Calculated bulk modulus and Young's modulus of crystals that contain silicon

This table collects calculated bulk modulus and Young's modulus for 12 crystals that contain silicon. All values come from PBE calculations carried out in VASP.

| crystal | structure | bulk modulus (GPa) | Young's modulus (GPa) |
|---|---|---|---|
| Si3Sb4 | I-43d | 23.70 | 18.1 |
| Si3As4 | P-43m | 57.60 | 95.1 |
| SiGe | Pmm2 | 74.60 | 134.3 |
| Si2Ge | P-3m1 | 78.89 | 139.8 |
| YbNi2SiGe | I4mm | 102.62 | 119.5 |
| Si4GeSnC2 | Pm | 104.45 | 184.7 |
| CoAuSi2 | Pmc2_1 | 147.65 | 175.7 |
| HfSiC2 | P-4m2 | 167.02 | 119.8 |
| Nb3Si | Pm-3n | 182.47 | 214.7 |
| SiC | Imm2 | 182.93 | 320.0 |
| TiSiSn2O8 | Immm | 199.56 | 263.8 |
| MgSiO3 | R32 | 202.73 | 303.1 |

In this table the highest bulk modulus belongs to MgSiO3 (202.73 GPa) and the lowest to Si3Sb4 (23.70 GPa). As a rule, though not without exceptions, the crystals whose bulk modulus is higher also have the higher Young's modulus. Compared with SiGe, YbNi2SiGe has the higher bulk modulus (102.62 GPa against 74.60 GPa) and yet the lower Young's modulus (119.5 GPa against 134.3 GPa). HfSiC2 and Si2Ge also depart from the tendency: HfSiC2 has the higher bulk modulus (167.02 GPa against 78.89 GPa), yet its Young's modulus of 119.8 GPa is lower than the 139.8 GPa of Si2Ge.